For 16 point defects in crystals that contain sulfur, the table gives the change in volume per atom, distance to the site's neighbours and maximum gap near the Fermi level as obtained from PBEsol calculations carried out with VASP.

| crystal | crystal structure | defect | change in volume (%) | mean distance to neighbours (Å) | max. gap near the Fermi level (eV) |
|---|---|---|---|---|---|
| CoSbS | P2_13 | P-doped, cell of 24 atoms | 0.0 | 2.34 | 0.3 |
| NaInS2 | R-3m | Se-doped, cell of 28 atoms | 1.1 | 2.82 | 1.7 |
| ZnS | zinc blende | 6.25% Br | 3.2 | 2.64 | 1.9 |
| Cd3Se2S | P3m1 | 8.33% Br | 1.8 | 2.86 | 0.4 |
| Mg2ZnCdS4 | Pm | P-doped, cell of 32 atoms | 0.6 | 2.48 | 1.6 |
| Lu2MgS4 | spinel | Cd-doped, cell of 28 atoms | 0.7 | 2.52 | 1.6 |
| CdZnS2 | P3m1 | 25% I | 15.5 | 2.89 | 0.8 |
| Cu2ZnSnS4 | I-4 | Al-doped, cell of 32 atoms | -1.8 | 2.28 | 0.3 |
| FeAsS | P2_1/c | 25% Sn | 4.6 | 2.50 | 0.3 |
| SiPbS3 | R3c | 25% Bi | 0.1 | 2.57 | 1.4 |
| Ga2TeSO | Imm2 | As-doped, cell of 30 atoms | -1.0 | 2.44 | 0.9 |
| AlGaS3 | R-3 | 25% Si | -0.6 | 2.41 | 1.2 |
| ZrHfSn2S8 | C2/m | Se-doped, cell of 24 atoms | 0.7 | 2.71 | 0.3 |
| PtSnS | P2_13 | As-doped, cell of 24 atoms | 0.8 | 2.52 | 0.4 |
| Cd4SeS3 | P3m1 | 6.25% Al | -0.2 | 2.40 | 1.0 |
| BaZrS3 | Pnma | 12.5% Bi | 1.5 | 2.67 | 0.7 |

No clear trend links the distance to the site's neighbours to the maximum gap near the Fermi level among the entries listed. In distance to the site's neighbours, P-doped Mg2ZnCdS4 and FeAsS with 25% Sn hardly differ (2.48 Å against 2.50 Å). In maximum gap near the Fermi level, however, they are well apart, at 1.6 eV and 0.3 eV. If we separate the 3 crystals that contain tin from the others, their mean maximum gap near the Fermi level is 0.3 eV against 1.1 eV.